Below are 14 crystals that contain arsenic with their minimum direct gaps. The values come from calculations with revPBE+D3(BJ), run in Quantum ESPRESSO 7.5. The geometries used here were relaxed with another method, PBEsol. Note on the mean atomic mass: it is taken from the formula. It was not calculated.

```
crystal         structure  minimum direct gap (eV)  mean atomic mass (u)
Ga5As3P2              R3m                     0.98                    64
In6AsP5              P3m1                     0.41                    77
Al5In3Sb4As2P2         Cm                     0.55                    74
Al2GaAsP2            P3m1                     1.65                    43
BaLi2MgAsPO8           P3                     4.65                    29
Ga6AsP5              P3m1                     1.40                    54
Li2MgPbAsPO8           P3                     4.69                    34
AlBAsN                R3m                     0.70                    32
Al6AsP5              P3m1                     2.32                    33
Al4SbAs2P            P3m1                     0.53                    51
Ga5SbAs4            I-4m2                     0.25                    77
BAsO4                 I-4                     5.14                    25
GaIn2AsP2            Imm2                     0.51                    73
In2AsP             Pmn2_1                     0.23                    84
```

- The minimum direct gap ranges from 0.23 eV for In2AsP to 5.14 eV for BAsO4.
- Crystals with a larger minimum direct gap mostly have a lower mean atomic mass.
- Al2GaAsP2 is an exception. Its minimum direct gap is larger than that of AlBAsN (1.65 eV against 0.70 eV). But its mean atomic mass is higher: 43 u against 32 u.
- Compare also Ga5As3P2 with Al4SbAs2P. Ga5As3P2 has the larger minimum direct gap of the two (0.98 eV and 0.53 eV). Even so, the mean atomic mass of Ga5As3P2 is higher: 64 u, against 51 u for Al4SbAs2P.
- The 3 crystals that contain oxygen have a mean minimum direct gap of 4.83 eV. The others have a mean of 0.87 eV.
- Consider Al6AsP5 2.32 eV, Ga6AsP5 1.40 eV, In6AsP5 0.41 eV. One element goes down a group from each crystal to the next. The minimum direct gap falls every time.